**Crystals that contain molybdenum: density, volume per atom and minimum optical phonon frequency**

The table holds density, volume per atom and minimum optical phonon frequency for 8 crystals that contain molybdenum. The values come from PET-OMat-S calculations run in UPET 0.3.1.

| crystal | structure | density (g/cm³) | volume per atom (Å³) | min. optical phonon at Γ (cm⁻¹) |
|---|---|---|---|---|
| WMo | Cmme | 14.5 | 15.986 | 100 |
| Ti2NbAl12Mo | P4/mmm | 4.0 | 15.659 | 81 |
| W3MoO12 | Cmmm | 6.1 | 14.239 | −308 |
| CoPt2Mo3Si3 | P3m1 | 9.4 | 16.194 | 48 |
| WMoC | R3m | 12.9 | 12.492 | 122 |
| Hf2VMoN4 | P4mm | 10.8 | 10.779 | −107 |
| W3MoO12 | P4/mmm | 6.1 | 14.240 | −309 |
| TiMoSiC3 | P3m1 | 4.7 | 12.236 | 86 |

No clear link between volume per atom and density appears here. Density equals mean atomic mass over volume per atom. In units of u and Å³ this ratio must be multiplied by 1.6605 to give g/cm³. Where the table gives a negative frequency, read it as imaginary. Such a mode indicates that the structure cannot remain stable in this form. Some of these crystals exist only on paper. Calculations of this kind cannot tell which ones can be made.